Volume per atom and band gap of crystals that contain sulfur

For 10 crystals that contain sulfur, the volume per atom and band gap were calculated with r2SCAN+D3(BJ). The calculations were done in VASP. The table shows the results.

| crystal | volume per atom (Å³) | band gap (eV) |
|---|---|---|
| As2S3 (Pnma) | 21.77 | 1.33 |
| W2Se3S (P3m1) | 19.85 | 1.05 |
| TaNbSe2S2 (P3m1) | 20.86 | 0.00 |
| HfTiSn2Se3S5 (Pm) | 23.33 | 0.00 |
| Bi4SeS (P-3m1) | 29.97 | 0.00 |
| TaWMo2S8 (Imm2) | 18.22 | 0.00 |
| VMoS4 (C2/m) | 17.44 | 0.00 |
| AsS (rock salt) | 18.46 | 0.00 |
| TaNbS4 (Pc) | 19.42 | 0.00 |
| TaMo3Te3S5 (Pm) | 20.90 | 0.00 |

There is no obvious pattern linking the band gap to the volume per atom in these data.